This entry collects maximum zone-centre phonon frequency without LO shift and elastic constant C13 of 10 crystals of space group R3m, each obtained with PET-OMat-S in UPET.

| crystal | max. phonon at Γ, no LO shift (cm⁻¹) | C13 (GPa) |
|---|---|---|
| Zn5Hg2Te6S | 288 | 25 |
| Al5Sb4As | 347 | 26 |
| Be3PbSe2S2 | 531 | 28 |
| Cd4HgSe4S | 255 | 30 |
| In4As2PN | 474 | 36 |
| Si3GeSn4 | 433 | 36 |
| Y3Sc2Al2N7 | 635 | 80 |
| YGaIn3N5 | 633 | 80 |
| VSiC2 | 754 | 111 |
| CrWMoC2 | 620 | 220 |

The elastic constant C13 ranges from 25 GPa for Zn5Hg2Te6S to 220 GPa for CrWMoC2. In general, the maximum zone-centre phonon frequency without LO shift is higher where the elastic constant C13 is higher. Compare Cd4HgSe4S with Al5Sb4As: the elastic constant C13 is 30 GPa against 26 GPa, while the maximum zone-centre phonon frequency without LO shift is 255 cm⁻¹ against 347 cm⁻¹, so the maximum zone-centre phonon frequency without LO shift of Cd4HgSe4S is lower despite its higher elastic constant C13. The mean elastic constant C13 is 28 GPa for the 3 crystals that contain sulfur and 84 GPa for all others.

Whether all of these crystals can be made is beyond what such calculations show. A few exist only as computed structures.